# Crystals that contain sulfur: elastic constant C44 and bulk modulus

Logged here are 8 crystals that contain sulfur with their elastic constant C44 and bulk modulus, computed at the PBE+D3(BJ) level using the unnamed code.

| crystal | C44 (GPa) | bulk modulus (GPa) |
|---|---|---|
| Ge3Se2S4 (P-3m1) | 11 | 40.26 |
| CrMoS4 (P-6m2) | 20 | 59.14 |
| Nb2SnS6 (P-3m1) | 17 | 45.61 |
| SnS2 (CdI2 type) | 11 | 35.41 |
| GaS (R-3m) | 10 | 34.33 |
| YBiS2O (P4/nmm) | 14 | 71.52 |
| WSeS (P-6m2) | 23 | 61.50 |
| GaIn3Se3S (P3m1) | 10 | 28.27 |

By and large, the bulk modulus rises with the elastic constant C44. Crystals whose elastic constant C44 is higher tend to have a bulk modulus that is higher. It does not hold for CrMoS4 against YBiS2O: elastic constant C44 20 GPa against 14 GPa, but bulk modulus 59.14 GPa against 71.52 GPa, so the bulk modulus of CrMoS4 is lower.